# Crystals of space group P4mm: calculated maximum zone-centre phonon frequency without LO shift and formation energy

The maximum zone-centre phonon frequency without LO shift and formation energy shown here for 18 crystals of space group P4mm were not measured but calculated, with r2SCAN as implemented in the unnamed code.

```
crystal,"max. phonon at Γ, no LO shift (cm⁻¹)",formation energy (eV/atom)
TaCuW2,208.8,0.156
PtRhRu2,220.9,-0.005
CuPtIrRu,253.3,-0.043
ScTaMnCo,292.7,-0.092
TiAlAg2,307.6,-0.146
WMoSi2Ge2,382.5,-0.161
AlCuIrRu,336.8,-0.207
TaAlNiCu,312.5,-0.274
Na2Au2TeSe,167.5,-0.508
In2Ag2IBr2Cl,165.2,-0.618
CoAsO3,710.9,-0.784
Sr2SnBiP2,345.1,-0.825
ReMoO6,946.9,-1.896
Sr2Au2SeSF2,298.8,-2.100
PbTiO3,741.3,-2.558
HfTiPb2O6,777.7,-2.652
KNbO3,617.8,-2.776
MgTiO3,829.0,-2.989
```

The formation energy was highest for TaCuW2, at 0.156 eV/atom, and lowest for MgTiO3, at -2.989 eV/atom. Crystals with a higher formation energy generally had a lower maximum zone-centre phonon frequency without LO shift. An exception to this tendency was ScTaMnCo: its formation energy was higher than that of In2Ag2IBr2Cl (-0.092 eV/atom against -0.618 eV/atom), yet its maximum zone-centre phonon frequency without LO shift was higher (292.7 cm⁻¹ against 165.2 cm⁻¹). For the rest of the table the mean formation energy was -0.402 eV/atom, whereas for the 6 crystals that contain oxygen it was -2.276 eV/atom.